This screening covered 14 sheets that contain selenium. Their minimum direct gap, ionisation energy and electron affinity were computed with PBE0@PBE in GPAW 26.7.0 and are collected in the table. The structures were not relaxed with the method used for these calculations. They come from an earlier relaxation with PBE+D3(BJ).

| crystal | form | minimum direct gap (eV) | ionisation energy (eV) | electron affinity (eV) |
|---|---|---|---|---|
| Mo2Se3S | 2 layers | 2.57 | 5.387 | 3.2 |
| SnSe2 | 3 layers | 2.21 | 6.729 | 4.8 |
| Bi2Se3 | single layer | 2.35 | 6.624 | 4.5 |
| HfSe2 | parallel, Se over Se | 3.08 | 6.269 | 4.4 |
| PtSnSe2S2 | 2 layers | 2.39 | 6.482 | 4.3 |
| ZrHfSe2S2 | 2 layers | 2.12 | 6.602 | 4.6 |
| Bi4Se3S3 | 2 layers | 1.60 | 6.367 | 4.8 |
| Sn3Se2S4 | single layer | 2.39 | 7.026 | 4.7 |
| Ga3TeSe2 | single layer | 3.29 | 6.400 | 3.2 |
| As2Se3 | single layer | 1.97 | 5.766 | 3.9 |
| MoSe2 | 5 layers | 2.74 | 5.431 | 3.5 |
| Bi2TeSe2 | single layer | 2.54 | 6.563 | 4.3 |
| HfSn2Se6 | 2 layers | 2.18 | 6.653 | 5.1 |
| Bi2Te2Se | 3 layers | 1.01 | 5.380 | 4.4 |

On the whole, the larger the electron affinity, the higher the ionisation energy. Compare Bi2Te2Se and Ga3TeSe2. The electron affinity of Bi2Te2Se (4.4 eV) is larger than that of Ga3TeSe2 (3.2 eV), but the ionisation energy of Bi2Te2Se (5.380 eV) is lower than that of Ga3TeSe2 (6.400 eV).